The table lists the bulk modulus, Poisson's ratio and maximum zone-centre phonon frequency without LO shift of 11 crystals of space group P2/m, calculated with PET-MAD-S 1.6+D3(BJ) in UPET.

| crystal | bulk modulus (GPa) | Poisson's ratio | max. phonon at Γ, no LO shift (cm⁻¹) |
|---|---|---|---|
| SbAsTeSe2 | 36.71 | 0.27 | 217.25 |
| YSc2GaN4 | 188.69 | 0.23 | 677.07 |
| HfPtS4 | 39.58 | 0.24 | 339.42 |
| YSc2InN4 | 179.80 | 0.22 | 628.33 |
| PtSnS4 | 45.77 | 0.24 | 337.88 |
| ZrPtSn2Se8 | 33.83 | 0.28 | 238.30 |
| CaCdI4 | 14.76 | 0.26 | 210.94 |
| SnPb3I8 | 12.97 | 0.27 | 126.49 |
| BiSbTe3 | 28.16 | 0.27 | 168.33 |
| ScSbTeSe2 | 32.39 | 0.24 | 258.09 |
| YSc2AlN4 | 189.77 | 0.21 | 704.31 |

The Poisson's ratio ranges from 0.21 for YSc2AlN4 to 0.28 for ZrPtSn2Se8. Compared pair by pair, the crystal whose maximum zone-centre phonon frequency without LO shift is higher usually has the lower Poisson's ratio. ZrPtSn2Se8 and CaCdI4 run counter to this tendency. The maximum zone-centre phonon frequency without LO shift of ZrPtSn2Se8 (238.30 cm⁻¹) exceeds that of CaCdI4 (210.94 cm⁻¹), whereas the Poisson's ratio of ZrPtSn2Se8 (0.28) is higher than that of CaCdI4 (0.26). The mean Poisson's ratio is 0.22 among the 3 crystals that contain yttrium and 0.26 among the rest.

Calculations of this kind do not show whether all of these crystals can be made. Some of them exist only on paper.